**Table of calculated volume per atom and minimum optical phonon frequency for crystals of three elements**

For 12 crystals of three elements, the volume per atom and minimum optical phonon frequency were calculated with SevenNet-l3i5 using SevenNet. The results are collected in the following table.

| crystal | structure | volume per atom (Å³) | min. optical phonon at Γ (cm⁻¹) |
|---|---|---|---|
| MgCuF4 | Cmmm | 11.523 | -96.64 |
| LaWSb3 | Pbcm | 26.206 | 18.06 |
| In4Sb3As | P-4m2 | 34.777 | 30.80 |
| LiTa3O8 | Pmmn | 13.838 | -212.34 |
| RbNiCl3 | P6_3/mmc | 25.819 | 39.55 |
| CaNi2Si2 | I4/mmm | 15.364 | 114.96 |
| HfSeO5 | Pnma | 17.587 | -57.74 |
| ZnCdTe2 | P3m1 | 33.022 | 32.65 |
| HfVO4 | P-4m2 | 10.689 | -61.87 |
| Hf2TiC3 | Immm | 11.830 | 131.43 |
| Li2InCd | Heusler | 18.823 | 61.78 |
| BaReBi2 | I-4m2 | 31.552 | -98.33 |

Sorting the crystals by volume per atom does not bring out any consistent trend in the minimum optical phonon frequency. At the two ends of the range in minimum optical phonon frequency are LiTa3O8, with -212.34 cm⁻¹, and Hf2TiC3, with 131.43 cm⁻¹. The 3 crystals that contain oxygen have a mean minimum optical phonon frequency of -110.65 cm⁻¹, compared with 26.03 cm⁻¹ for the remaining ones. Where the table lists a negative phonon frequency, the value should be read as imaginary. Such a frequency shows that the structure, in its present form, is not stable.